Each row of the table is one of 10 crystals of space group P4_2/mnm. The columns give the bulk modulus, longitudinal speed of sound, minimum direct gap and shear modulus. These are results of PBEsol calculations in VASP.

| crystal | bulk modulus (GPa) | longitudinal speed of sound (km/s) | minimum direct gap (eV) | shear modulus (GPa) |
|---|---|---|---|---|
| BeO | 204.38 | 11.380 | 7.1 | 128.45 |
| SiO2 | 293.94 | 11.675 | 5.3 | 211.31 |
| AlN | 190.33 | 10.112 | 3.8 | 96.88 |
| MnF2 | 95.85 | 5.753 | 2.1 | 27.42 |
| GaN | 175.69 | 7.087 | 1.9 | 88.41 |
| GeO2 | 230.60 | 8.153 | 1.6 | 133.38 |
| ZnSe | 59.25 | 4.074 | 1.4 | 18.69 |
| GaP | 77.79 | 5.601 | 1.3 | 34.45 |
| ZnO | 132.48 | 5.681 | 0.7 | 32.37 |
| FeF2 | 111.57 | 5.963 | 0.2 | 33.38 |

The longitudinal speed of sound ranges from 4.074 km/s for ZnSe to 11.675 km/s for SiO2. As a rule, a higher bulk modulus goes with a higher longitudinal speed of sound in this table. An exception is GeO2. Its bulk modulus of 230.60 GPa is higher than the 204.38 GPa of BeO. Its longitudinal speed of sound of 8.153 km/s is lower than the 11.380 km/s of BeO. Take the 4 crystals that contain oxygen. Their longitudinal speeds of sound average 9.222 km/s. The remaining crystals average 6.432 km/s.